For 10 crystals of space group P6/mmm, the elastic constant C33 and mean nearest-neighbour distance below were computed with SevenNet-0 using SevenNet. Mean atomic mass comes from the formula, not from the calculations.

```
crystal	mean atomic mass (u)	C33 (GPa)	mean nearest-neighbour distance (Å)
CaLi5	12.46	26.12	2.98
Pb2Bi	207.79	71.13	3.33
InBi2	177.59	79.08	3.30
SrLaCu10	71.83	164.88	2.61
NbFe6Sn6	87.71	211.38	2.71
NaAlPt3	127.04	235.35	2.64
LaLuRh6B4	81.22	259.78	2.36
YPt6B2	142.33	291.08	2.27
AlB2	16.20	318.44	1.95
TaB2	67.52	434.08	2.01
```

The highest elastic constant C33 belongs to TaB2 (434.08 GPa), the lowest to CaLi5 (26.12 GPa). The mean nearest-neighbour distance mostly falls as the elastic constant C33 rises: a higher elastic constant C33 tends to come with a smaller mean nearest-neighbour distance. Pb2Bi goes against this: its elastic constant C33 is higher than that of CaLi5 (71.13 GPa against 26.12 GPa), yet its mean nearest-neighbour distance is larger (3.33 Å against 2.98 Å). The 4 crystals that contain boron average 325.84 GPa in elastic constant C33, the others 131.32 GPa.